# Calculated band gap and mean nearest-neighbour distance of crystals that contain oxygen

For 15 crystals that contain oxygen, the band gap and mean nearest-neighbour distance were calculated with PBEsol+D3(BJ) in GPAW 26.7.0, and the results are collected in the table.

```
crystal     structure  band gap (eV)  mean nearest-neighbour distance (Å)
K2Ga2TeSO2       Pmm2           0.00                                2.225
SrAgO2         P4/mmm           0.00                                2.216
KGaSO            Pmm2           0.00                                2.174
CdSnO2           I4mm           0.76                                2.147
Lu2O3             R3m           2.58                                2.142
TeO2           rutile           0.00                                2.135
SrCuO2         P4/mmm           0.00                                2.098
Ba2LiBrO6       Fm-3m           0.48                                2.058
MgSnO2           I4mm           1.88                                2.047
SiO2         fluorite           1.88                                1.965
AlAgO2       P6_3/mmc           1.59                                1.955
AlGaO3            R3c           3.80                                1.887
AlCuO2       P6_3/mmc           1.96                                1.868
SiO2            Fd-3m           5.46                                1.616
AlHO2            Pmmn           5.32                                1.432
```

There is a tendency for the mean nearest-neighbour distance to be smaller where the band gap is larger. Lu2O3 and AlAgO2 go against this tendency. The band gap of Lu2O3 is larger (2.58 eV against 1.59 eV), while its mean nearest-neighbour distance is larger: 2.142 Å against 1.955 Å. Grouping the table shows a mean band gap of 3.17 eV among the 4 crystals that contain aluminium and of 1.19 eV among the remainder.